The table below lists the Poisson's ratio and effective electron mass of 14 crystals that contain sulfur, all calculated with PBE in GPAW.

| crystal | structure | Poisson's ratio | electron mass (mₑ) |
|---|---|---|---|
| Ga2CdS4 | I-4 | 0.26 | 0.2 |
| Y4P2S3 | P-43m | 0.40 | 0.2 |
| Na2Bi2TeS3 | Cm | 0.25 | 0.2 |
| Cd2TeS | P-4m2 | 0.35 | 0.1 |
| CdS | zinc blende | 0.35 | 0.1 |
| Na3Li4AgS4 | P-43m | 0.34 | 0.3 |
| Li2TiCu2S4 | Cm | 0.28 | 1.4 |
| Ca4CSI2 | C2/m | 0.23 | 0.5 |
| Cd2SeS | P-4m2 | 0.35 | 0.1 |
| Ba4Se3S | Pm-3m | 0.25 | 0.4 |
| WSBr | F-43m | 0.25 | 0.7 |
| Li4SeS | R-3m | 0.20 | 0.4 |
| Rb2K2Se3S3 | Cm | 0.26 | 0.5 |
| CdSnS3 | R-3 | 0.41 | 0.1 |

The Poisson's ratio and the effective electron mass mostly move in opposite directions here, with a higher Poisson's ratio usually meaning a smaller effective electron mass. The tendency does not hold for Li2TiCu2S4 and Li4SeS. Although Li2TiCu2S4 has a higher Poisson's ratio (0.28 against 0.20), its effective electron mass (1.4 mₑ) is larger than that of Li4SeS (0.4 mₑ). The Poisson's ratio ranges from 0.20 for Li4SeS up to 0.41 for CdSnS3. The 5 crystals that contain cadmium have a mean Poisson's ratio of 0.34, the others one of 0.27.